## Calculated linear thermal expansion coefficient at 300 K, mean nearest-neighbour distance, transverse speed of sound and density of crystals of space group I4/mmm

Below are 12 crystals of space group I4/mmm with their linear thermal expansion coefficient at 300 K, mean nearest-neighbour distance, transverse speed of sound and density. Each value was computed in VASP at the PBEsol level.

| crystal | linear thermal expansion at 300 K (×10⁻⁶/K) | mean nearest-neighbour distance (Å) | transverse speed of sound (km/s) | density (g/cm³) |
|---|---|---|---|---|
| CaNi2P2 | 12.8 | 2.40 | 3.93 | 5.27 |
| YRu2P2 | 8.3 | 2.48 | 3.76 | 7.69 |
| CaRu2P2 | 11.0 | 2.48 | 3.76 | 6.45 |
| V2Al | 6.7 | 2.55 | 4.34 | 5.16 |
| BaIr2P2 | 9.1 | 2.55 | 2.37 | 9.98 |
| Al2Ru | 8.4 | 2.58 | 4.55 | 6.27 |
| WSi2 | 6.4 | 2.60 | 4.48 | 9.93 |
| SrCu2Se2 | 24.7 | 2.63 | 1.93 | 6.36 |
| LuAu2 | 12.4 | 2.93 | 1.74 | 16.32 |
| Ca2As | 19.1 | 2.98 | 3.17 | 3.25 |
| Ca2Sb | 17.3 | 3.17 | 2.77 | 3.65 |
| Ca2Bi | 18.0 | 3.23 | 2.19 | 4.98 |

A larger linear thermal expansion coefficient at 300 K usually goes with a lower transverse speed of sound in this table. Compare Ca2As and LuAu2. Ca2As has the larger linear thermal expansion coefficient at 300 K, 19.1 ×10⁻⁶/K against 12.4 ×10⁻⁶/K. Its transverse speed of sound, 3.17 km/s, is still higher than the 1.74 km/s of LuAu2.

Of all entries, SrCu2Se2 shows the largest linear thermal expansion coefficient at 300 K, 24.7 ×10⁻⁶/K. At the other end is WSi2, with 6.4 ×10⁻⁶/K. One element changes down a group: Ca2As 19.1 ×10⁻⁶/K, Ca2Sb 17.3 ×10⁻⁶/K, Ca2Bi 18.0 ×10⁻⁶/K. The linear thermal expansion coefficient at 300 K does not move in one direction throughout.